This data set holds 13 crystals that contain gallium with their effective hole mass, Debye temperature, longitudinal speed of sound and maximum zone-centre phonon frequency without LO shift, all calculated with PBEsol using Quantum ESPRESSO.

```
crystal,structure,hole mass (mₑ),elastic Debye temperature (K),longitudinal speed of sound (km/s),"max. phonon at Γ, no LO shift (cm⁻¹)"
Al2GaBN4,I-42m,0.6,922.5,10.04,807
GaB2PN2,P3m1,0.4,831.4,9.33,995
ScGaO3,cubic perovskite,0.7,656.8,7.98,794
Zn2GaPN4,I-4,1.0,649.3,7.71,869
AlGaBP3,P3m1,0.3,553.6,7.48,706
Ga2BP3,P3m1,0.2,520.2,6.90,719
GaAlP2,P-4m2,0.3,472.1,6.83,435
GaAlP2,P3m1,0.3,466.2,6.80,438
Al2GaSbP2,I-4m2,0.2,381.2,5.82,413
GaAlAs2,P3m1,0.2,348.6,5.27,356
YGaN2,P-4m2,1.4,341.7,5.82,602
GaAs,zinc blende,0.1,332.9,4.91,264
AlGa2SbAs2,Imm2,0.1,311.0,4.77,356
```

Of the crystals in the table, 4 contain nitrogen. Their mean effective hole mass was 0.8 mₑ, against 0.3 mₑ for the others. A higher maximum zone-centre phonon frequency without LO shift tended to go with a larger effective hole mass in this table. Not every pair followed it. GaB2PN2 had a higher maximum zone-centre phonon frequency without LO shift than YGaN2 (995 cm⁻¹ against 602 cm⁻¹), but an effective hole mass of 0.4 mₑ, which was smaller than the 1.4 mₑ of YGaN2.

Whether every crystal in this data set can be made was not shown by these calculations. Some are known only on paper.